Distance to the site's neighbours and substitution energy of point defects in crystals that contain rubidium

This table covers 16 point defects in crystals that contain rubidium. Its columns give the distance to the site's neighbours and substitution energy. The numbers come from PBEsol calculations run in VASP.

```
crystal,crystal structure,defect,mean distance to neighbours (Å),substitution energy (eV)
RbKIBr,P4/mmm,"S-doped, cell of 32 atoms",3.329,2.755
RbYSO,Pmm2,"Se-doped, cell of 32 atoms",2.713,0.362
CsRbSnI6,F-43m,"Hf-doped, cell of 36 atoms",2.826,-3.013
Rb3Sb,P6_3/mmc,"Ge-doped, cell of 24 atoms",3.918,2.117
RbMo3Te3,P6_3/m,"Cs-doped, cell of 28 atoms",3.760,-0.124
Rb2SbCl6,Fm-3m,"Br-doped, cell of 36 atoms",2.677,0.220
CsRbCl2,P4/mmm,"Se-doped, cell of 32 atoms",3.522,3.322
RbNiCl3,P6_3/mmc,"Co-doped, cell of 30 atoms",2.392,0.160
CsRb3H4,Pm-3m,"K-doped, cell of 32 atoms",2.853,-0.125
RbCu4S3,P4/mmm,"Se-doped, cell of 32 atoms",2.523,0.212
Rb2AgMoCl6,Fm-3m,"Se-doped, cell of 30 atoms",2.466,1.590
RbTlO,P4/nmm,"P-doped, cell of 24 atoms",2.731,3.316
Rb2PtCl4,P4/mmm,"Au-doped, cell of 28 atoms",2.419,0.677
RbCdF3,cubic perovskite,"Ga-doped, cell of 35 atoms",1.937,-0.410
Rb2SnCl6,Fm-3m,"K-doped, cell of 36 atoms",3.547,0.166
RbZn4As3,P4/mmm,"Cs-doped, cell of 32 atoms",3.917,-0.122
```

Which crystal has the largest distance to the site's neighbours? The answer is Ge-doped Rb3Sb, with 3.918 Å. The smallest distance to the site's neighbours is found for Ga-doped RbCdF3, with 1.937 Å. Next, compare the substitution energy with the distance to the site's neighbours. In this table, the two show no clear relation. Compare Cs-doped RbMo3Te3 and K-doped CsRb3H4. Their substitution energy is almost the same, -0.124 eV and -0.125 eV. Their distance to the site's neighbours is clearly different, 3.760 Å and 2.853 Å.

The defects are neutral. Their energies refer to exchanging atoms with the pure elements.